**Table of volume per atom, formation energy, band gap and density for crystals that contain oxygen**

This table contains 17 crystals that contain oxygen. For each, the volume per atom, formation energy, band gap and density were calculated with rVV10 in VASP.

\begin{tabular}{lrrrrr}
\hline
crystal & structure & volume per atom (Å³) & formation energy (eV/atom) & band gap (eV) & density (g/cm³) \\
\hline
SnPbO2 & Cmc2\_1 & 18.8 & -1.31 & 1.4 & 7.883 \\
Au2C2SN2O & Pm & 18.1 & 0.03 & 1.6 & 5.674 \\
Ag2C2SN2O & Pm & 17.3 & -0.05 & 1.9 & 3.792 \\
MgCd3Sn2O6 & P4mm & 16.9 & -1.24 & 0.0 & 5.702 \\
Na2C2SN2O & Pm & 16.6 & -0.73 & 3.5 & 1.823 \\
SeO2 & Aea2 & 15.9 & -0.67 & 1.1 & 3.868 \\
InAuO2 & P4/mmm & 15.5 & -0.40 & 0.0 & 9.202 \\
Nb2SO3 & Pm & 15.1 & -2.08 & 0.0 & 4.862 \\
Si2GeO6 & C2 & 13.0 & -2.47 & 4.2 & 3.202 \\
CrMo3O12 & Pm & 12.6 & -1.99 & 1.0 & 4.380 \\
MoTeO6 & Pm & 12.5 & -1.36 & 0.0 & 5.308 \\
WTe3O12 & Pmm2 & 12.3 & -1.03 & 0.0 & 6.376 \\
Zr2SiGeO8 & I-4m2 & 11.7 & -3.02 & 4.4 & 4.843 \\
BaSiO3 & cubic perovskite & 11.4 & -2.67 & 0.8 & 6.231 \\
HfTiO6 & Pm & 11.0 & -2.45 & 2.0 & 6.062 \\
MgZn3O4 & R-3m & 10.2 & -1.83 & 1.3 & 5.813 \\
Al2GaInO6 & R3 & 10.1 & -2.50 & 2.7 & 5.501 \\
\hline
\end{tabular}

SnPbO2 shows the largest volume per atom in the table, 18.8 Å³. The smallest volume per atom, 10.1 Å³, belongs to Al2GaInO6. The volume per atom and the formation energy tend to rise together: where the volume per atom is larger, the formation energy is mostly higher as well. Compared with InAuO2, SnPbO2 has a larger volume per atom (18.8 Å³ against 15.5 Å³) but a formation energy that is lower (-1.31 eV/atom against -0.40 eV/atom). This pair runs against the tendency. Nb2SO3 and WTe3O12 form another exception. Of the two, Nb2SO3 has the larger volume per atom, 15.1 Å³ against 12.3 Å³, but its formation energy of -2.08 eV/atom is lower than the -1.03 eV/atom of WTe3O12. A mean volume per atom of 17.3 Å³ is found for the 3 crystals that contain carbon, compared with 13.4 Å³ for the rest.